The table below gives calculated values of the lattice parameter a and density for 8 crystals of space group Fm-3m that contain bromine. All calculations used MACE-MPA-0 as implemented in MACE.

| crystal | a (Å) | density (g/cm³) |
|---|---|---|
| Rb2SnBr6 | 11.05 | 3.790 |
| Cs2InAuBr6 | 11.22 | 4.974 |
| YAg3Br6 | 11.07 | 4.371 |
| K2TeBr6 | 11.01 | 3.414 |
| Cs2InAgBr6 | 11.24 | 4.522 |
| Ba2NaBrO6 | 8.30 | 5.506 |
| Cs2InCuBr6 | 10.96 | 4.665 |
| Li3YBr6 | 11.00 | 2.943 |

The lattice parameter a ranges from 8.30 Å for Ba2NaBrO6 to 11.24 Å for Cs2InAgBr6. For these crystals, knowing the density gives little indication of the lattice parameter a. Moving down the group in the series Cs2InCuBr6 10.96 Å, Cs2InAgBr6 11.24 Å, Cs2InAuBr6 11.22 Å, the lattice parameter a does not change monotonically.